# Computed maximum zone-centre phonon frequency without LO shift, density and minimum optical phonon frequency of crystals that contain indium

This table holds the maximum zone-centre phonon frequency without LO shift, density and minimum optical phonon frequency that I calculated for 12 crystals that contain indium. The calculations were done with MACE-MPA-0 in MACE.

| crystal | structure | max. phonon at Γ, no LO shift (cm⁻¹) | density (g/cm³) | min. optical phonon at Γ (cm⁻¹) |
|---|---|---|---|---|
| In2Ag8AuSb | Amm2 | 131.76 | 9.976 | 34.9 |
| NbIn7 | Im-3m | 133.03 | 7.638 | −43.9 |
| Ca6InAg | P-6m2 | 196.94 | 2.952 | −68.4 |
| Ga3InSb3As | Amm2 | 206.34 | 5.279 | 37.9 |
| AlGa3InSb5 | Imm2 | 286.84 | 5.144 | 41.5 |
| Al4InSbAs4 | Imm2 | 335.63 | 4.164 | 52.1 |
| In2CN | R-3m | 440.52 | 7.838 | 45.5 |
| Sc2GaIn2N5 | R3m | 570.50 | 6.487 | 71.4 |
| Sc3Al2InN6 | C2/m | 580.28 | 4.922 | −219.1 |
| ScAlIn2O6 | R3 | 627.82 | 5.660 | 134.8 |
| LuGa2InO6 | Cm | 661.60 | 7.019 | 78.0 |
| AlInB2N4 | P3m1 | 1091.38 | 4.832 | 73.3 |

The highest minimum optical phonon frequency in the table belongs to ScAlIn2O6 (134.8 cm⁻¹), the lowest to Sc3Al2InN6 (−219.1 cm⁻¹). Crystals with a higher maximum zone-centre phonon frequency without LO shift mostly have a higher minimum optical phonon frequency as well.

Sc3Al2InN6 and Ga3InSb3As are an exception. Sc3Al2InN6 has the higher maximum zone-centre phonon frequency without LO shift (580.28 cm⁻¹ against 206.34 cm⁻¹). Yet its minimum optical phonon frequency is lower, at −219.1 cm⁻¹ against 37.9 cm⁻¹. Sc2GaIn2N5 and Sc3Al2InN6 have nearly the same maximum zone-centre phonon frequency without LO shift (570.50 cm⁻¹ and 580.28 cm⁻¹), but clearly different minimum optical phonon frequencies: 71.4 cm⁻¹ and −219.1 cm⁻¹. A negative entry in the table of phonon frequencies marks an imaginary frequency. I take it as a sign that the structure is unstable in the form I computed.